### Crystals with the zinc-blende structure and their computed density and lattice parameter a

For 6 crystals with the zinc-blende structure, we calculated density and lattice parameter a with PBEsol as implemented in VASP, and the results are collected below. The mean atomic mass simply comes from the formula and is not an output of the calculations.

| crystal | mean atomic mass (u) | density (g/cm³) | a (Å) |
|---|---|---|---|
| KBr | 59.5 | 2.01 | 7.3217 |
| CaO | 28.0 | 2.67 | 5.1887 |
| MgO | 20.2 | 2.81 | 4.5695 |
| SrO | 51.8 | 4.02 | 5.5514 |
| SmS | 91.2 | 4.73 | 6.3496 |
| WSe | 131.4 | 9.96 | 5.5952 |

For the lattice parameter a, the extremes are KBr (7.3217 Å) and MgO (4.5695 Å). There is a clear tendency in the table for a higher mean atomic mass to come with a larger lattice parameter a. The tendency does not hold for WSe and KBr. The mean atomic mass is 131.4 u for WSe and 59.5 u for KBr, while the lattice parameter a is 5.5952 Å and 7.3217 Å respectively, so the lattice parameter a of WSe is smaller. Here the lattice parameter a increases step by step as one element moves down its group: MgO 4.5695 Å, CaO 5.1887 Å, SrO 5.5514 Å. Taking the 3 crystals that contain oxygen on their own gives a mean lattice parameter a of 5.1032 Å, against 6.4222 Å for the others.